## Films that contain tantalum: density of states near the Fermi level and work function

For 9 films that contain tantalum I computed the density of states near the Fermi level and work function using WC as implemented in SIESTA. The values are collected below. The geometries come from an earlier relaxation with PBE.

```
crystal           crystal structure                    film  DOS within 0.2 eV of the Fermi level (states/eV per atom)  work function (eV)
TaReSi4(100)                   C2/m                  15.8 Å                                                       0.37                5.03
Ta3V2WC6(11-20)                   –   9 Å, W at the surface                                                       0.44                4.31
Ta2Nb3N5(010)                  Amm2                  14.8 Å                                                       0.35                4.21
Ta3V2MoC6(11-20)                  –  9 Å, Mo at the surface                                                       0.46                4.17
TiTa2Si6(001)                  C222                  13.2 Å                                                       0.60                4.05
TaNbN2(100)                    Imm2                   8.9 Å                                                       0.50                3.93
TiTaSi4(110)                   C2/m                   3.4 Å                                                       0.86                3.71
HfTaSi(110)                    Fmmm                   6.7 Å                                                       0.96                3.51
ScTaCo2(110)                 P4/mmm                   8.7 Å                                                       0.74                3.46
```

I see the work function and the density of states near the Fermi level moving in opposite directions in most cases: a crystal with a larger work function usually has a lower density of states near the Fermi level. TaReSi4(100) does not fit this: its work function is larger than that of Ta2Nb3N5(010) (5.03 eV against 4.21 eV), yet its density of states near the Fermi level is higher (0.37 states/eV per atom against 0.35 states/eV per atom). Mean density of states near the Fermi level: 0.70 states/eV per atom over the 4 crystals that contain silicon, 0.50 states/eV per atom over the rest. In this set the density of states near the Fermi level is lowest for Ta2Nb3N5(010) (0.35 states/eV per atom) and highest for HfTaSi(110) (0.96 states/eV per atom).